Below, 8 crystals of three elements are compared by their minimum direct gap, density and mean nearest-neighbour distance, each calculated with revPBE as implemented in VASP. One should expect revPBE to give slightly too large volumes, and correspondingly slightly too low densities.

```
crystal	structure	minimum direct gap (eV)	density (g/cm³)	mean nearest-neighbour distance (Å)
VTlC2	R3m	0.6	7.674	1.99
Ga4InN5	I-4m2	0.8	6.028	2.01
NbAlO4	P-4m2	2.0	4.891	1.93
Sc2AlN3	I4/mmm	0.5	4.059	2.11
LiNbO3	cubic perovskite	2.5	3.926	2.15
AlB2N3	I-4m2	3.6	3.352	1.66
Mg4TeS3	Cm	2.0	2.547	2.53
Li4BrCl3	Cmmm	5.4	2.332	2.65
```

Among these crystals, Li4BrCl3 has the largest minimum direct gap at 5.4 eV, while Sc2AlN3 has the smallest at 0.5 eV. Looking down the table, the crystals with a larger minimum direct gap mostly show a lower density. Not every crystal follows this pattern. Compare Ga4InN5 and Sc2AlN3, whose minimum direct gap values are 0.8 eV and 0.5 eV, respectively. Although the minimum direct gap of Ga4InN5 is larger, its density (6.028 g/cm³) is higher than that of Sc2AlN3 (4.059 g/cm³).